Calculated data: density of states near the Fermi level and Fermi velocity of 7 crystals of two elements. Method: PBE. Program: SIESTA 5.4.2. Mean atomic mass comes from the formula alone, not from the calculations.

| crystal | structure | DOS within 0.2 eV of the Fermi level (states/eV per atom) | mean Fermi velocity (×10⁵ m/s) | mean atomic mass (u) |
|---|---|---|---|---|
| LiAg | WC type | 0.309 | 10.1 | 57 |
| YSi | CsCl type | 1.033 | 4.4 | 58 |
| Cu3Pt | Fm-3m | 0.313 | 7.7 | 96 |
| NaTl | Fd-3m | 0.411 | 6.8 | 114 |
| ZrHf | R-3m | 1.519 | 4.5 | 135 |
| IrRu | CsCl type | 1.752 | 3.6 | 147 |
| PtSb | NiAs type | 0.491 | 7.5 | 158 |

LiAg has the highest Fermi velocity in the table, 10.1 ×10⁵ m/s. IrRu has the lowest Fermi velocity, 3.6 ×10⁵ m/s. Density of states near the Fermi level and Fermi velocity tend to move in opposite directions. Where the density of states near the Fermi level is higher, the Fermi velocity is mostly lower. ZrHf goes against this: its density of states near the Fermi level is higher than that of YSi (1.519 states/eV per atom against 1.033 states/eV per atom), yet its Fermi velocity is higher (4.5 ×10⁵ m/s against 4.4 ×10⁵ m/s).